## Results for point defects in crystals that contain tantalum: outward shift of the neighbours, maximum shift of a host atom and defect formation energy

We calculated the outward shift of the neighbours, maximum shift of a host atom and defect formation energy of 9 point defects in crystals that contain tantalum with PET-OMat-S, using UPET, and collected the results in this table.

| crystal | crystal structure | defect | mean outward shift of neighbours (Å) | max. shift of a host atom (Å) | defect formation energy (eV) |
|---|---|---|---|---|---|
| TaNbCN | R3m | Ta-on-Nb antisite, cell of 28 atoms | 0.0 | 0.038 | -0.1 |
| TaW2N3 | R32 | N vacancy, cell of 23 atoms | 0.0 | 0.068 | 1.6 |
| NaLiTa2O4 | P-3m1 | Na-on-Li antisite, −0.8% biaxial strain in the (0001) plane, cell of 32 atoms | 0.1 | 0.077 | 1.0 |
| HfTa2Nb2C5 | R3m | Nb vacancy (site 2 of 2), cell of 29 atoms | 0.0 | 0.083 | 4.2 |
| TiTaAl4 | Amm2 | Al vacancy (site 2 of 4), cell of 35 atoms | 0.0 | 0.119 | 1.5 |
| Ta5Si3 | P6_3/mcm | Si-on-Ta antisite (8-fold site), cell of 32 atoms | 0.0 | 0.141 | 2.9 |
| Ta5NbN6 | Cm | Ta vacancy (site 4 of 4), cell of 23 atoms | 0.1 | 0.160 | 3.4 |
| ZrTa2Si6 | C222 | Si vacancy (10-fold site), cell of 35 atoms | 0.0 | 0.199 | 1.9 |
| TaAgS3 | Cmcm | Ag-on-Ta antisite, cell of 30 atoms | 0.2 | 0.376 | 4.5 |

On the whole, a higher defect formation energy goes along with a larger maximum shift of a host atom in this table. The Nb vacancy in HfTa2Nb2C5 doesn't follow this tendency: its defect formation energy is higher than that of the Si vacancy in ZrTa2Si6 (4.2 eV against 1.9 eV), yet its maximum shift of a host atom is smaller (0.083 Å against 0.199 Å). Defects are treated as neutral here, and the energies are for atoms exchanged with the pure elements.